The following table collects the calculated gap between filled and empty levels and defect formation energy of 10 point defects in crystals that contain manganese. The calculations were carried out in Quantum ESPRESSO 7.5 at the PBEsol level.

| crystal | crystal structure | defect | gap between filled and empty levels (eV) | defect formation energy (eV) |
|---|---|---|---|---|
| MgMn3Te4 | P-4m2 | Mn-on-Mg antisite, cell of 32 atoms | 1.1 | 1.7 |
| Li2MnF6 | P4_2/mnm | F vacancy (site 2 of 2), cell of 35 atoms | 0.9 | 3.1 |
| Li2MnF4 | Cmmm | Mn-on-Li antisite, cell of 28 atoms | 0.8 | 4.8 |
| MnCr2O4 | I4_1md | O vacancy (site 2 of 2), cell of 27 atoms | 0.7 | 4.7 |
| LiMnO2 | Fddd | H interstitial, cell of 33 atoms | 0.1 | 1.1 |
| BaMnO3 | P6_3mc | Mn-on-Ba antisite, cell of 30 atoms | 0.0 | 5.4 |
| MnO | R-3m | Li interstitial, cell of 29 atoms | 0.0 | 1.6 |
| NaMnO2 | P-1 | Li interstitial, cell of 25 atoms | 0.0 | 1.3 |
| NaMnSb | P4/nmm | Mn vacancy, cell of 23 atoms | 0.0 | 0.8 |
| TiMnO3 | R3c | Ti vacancy, cell of 39 atoms | 0.0 | 5.3 |

The mean gap between filled and empty levels is 0.1 eV over the 6 crystals that contain oxygen and 0.7 eV over the remaining ones. The gap between filled and empty levels gives no reliable indication of the defect formation energy in this set.